The minimum direct gap and mean nearest-neighbour distance of films that contain yttrium

Using VASP 6.6.1 with PBE, the minimum direct gap and mean nearest-neighbour distance were calculated for 9 films that contain yttrium, and the table below gives the values.

| crystal | crystal structure | film | minimum direct gap (eV) | mean nearest-neighbour distance (Å) |
|---|---|---|---|---|
| YSc4N5(100) | C2/m | 9.4 Å | 0.69 | 2.1074 |
| YSc2N3(010) | Immm | 7.0 Å | 0.20 | 2.2623 |
| YScN2(110) | P4/mmm | 4.7 Å | 0.41 | 2.1954 |
| YSc2InN4(110) | – | 10 Å, In at the surface | 0.52 | 2.2529 |
| Lu2YSc3In3N9(010) | – | 7 Å, Lu at the surface | 1.36 | 2.2806 |
| YZnAsO(100) | P4/nmm | 5.9 Å | 0.36 | 2.3127 |
| Y2Sc3N5(010) | Immm | 9.4 Å | 0.20 | 2.2424 |
| Y2SO2(11-20) | P-3m1 | 5.7 Å | 2.10 | 2.3148 |
| YCuTeO(11-20) | P3m1 | 4.0 Å | 2.23 | 2.2008 |

Comparing mean nearest-neighbour distance with minimum direct gap across the table reveals no clear pattern. YScN2(110) and YCuTeO(11-20) have nearly the same mean nearest-neighbour distance, 2.1954 Å and 2.2008 Å, but clearly different minimum direct gap, 0.41 eV and 2.23 eV.